# Distance to the site's neighbours and density of states near the Fermi level of point defects in crystals that contain nickel

The table lists distance to the site's neighbours and density of states near the Fermi level for 7 point defects in crystals that contain nickel. All values were calculated with PBEsol in VASP 6.6.1.

| crystal | crystal structure | defect | mean distance to neighbours (Å) | DOS within 0.4 eV of the Fermi level (states/eV per atom) |
|---|---|---|---|---|
| Ta2Ni | I4/mcm | 25% Co | 2.559 | 0.907 |
| Nb4NiSi | P4/mcc | Cu-doped, cell of 24 atoms | 2.591 | 0.871 |
| NiBi | NiAs type | Pb-doped, cell of 32 atoms | 2.707 | 0.600 |
| HfNi2Si2 | I4/mmm | Nb-doped, cell of 25 atoms | 2.937 | 0.529 |
| Al3Ni5 | Cmmm | 5% Cu, −2% biaxial strain in the (001) plane | 2.562 | 0.469 |
| Co2NiS4 | spinel | 12.5% As | 2.371 | 0.436 |
| Al3Ni | Pmmm | Ge-doped, cell of 32 atoms | 2.779 | 0.383 |

Ta2Ni with 25% Co has the highest density of states near the Fermi level in the table, 0.907 states/eV per atom. Ge-doped Al3Ni has the lowest density of states near the Fermi level, 0.383 states/eV per atom. No clear link between distance to the site's neighbours and density of states near the Fermi level appears here. Ta2Ni with 25% Co and Al3Ni5 with 5% Cu have nearly the same distance to the site's neighbours, 2.559 Å and 2.562 Å. Their density of states near the Fermi level differs clearly, 0.907 states/eV per atom against 0.469 states/eV per atom.